For 15 crystals that contain germanium, we calculated the band gaps with HSE06@PBE in GPAW, and the results are listed in the table. Keep in mind that the structures were not relaxed with the same method: the relaxation was done with r2SCAN. Do not confuse the mean atomic mass with the calculated values. It is taken from the formula.

```
crystal              band gap (eV)  mean atomic mass (u)
Ge2TeS (Cm)                  0.620                  76.2
Ca2Ge (Pnma)                 0.815                  50.9
Si2Ge3Sn (Cc)                0.943                  65.5
SiGe (P3m1)                  0.949                  50.4
GeC (R-3m)                   1.214                  42.3
Ge5SnN8 (R-3m)               2.549                  42.4
SiGeSn2O8 (Cmm2)             3.406                  38.8
In2SiGeO7 (Cm)               4.234                  40.2
SiGe3O8 (C2/m)               4.290                  31.2
Si2GeSnO8 (Pm)               4.303                  31.3
Hf3Si6Ge3N16 (P1)            4.338                  40.9
MgZn3Si2Ge2O12 (P1)          4.911                  30.7
SiGeSO3 (P1)                 5.042                  30.1
SiGeO4 (Cmmm)                5.181                  27.5
Mg4SiGeO8 (P3m1)             5.914                  23.3
```

In most cases, going to a crystal with a higher mean atomic mass brings a smaller band gap. The tendency does not hold everywhere. Take Hf3Si6Ge3N16 and SiGeSn2O8: Hf3Si6Ge3N16 has the higher mean atomic mass, 40.9 u against 38.8 u, but its band gap of 4.338 eV is larger than the 3.406 eV of SiGeSn2O8.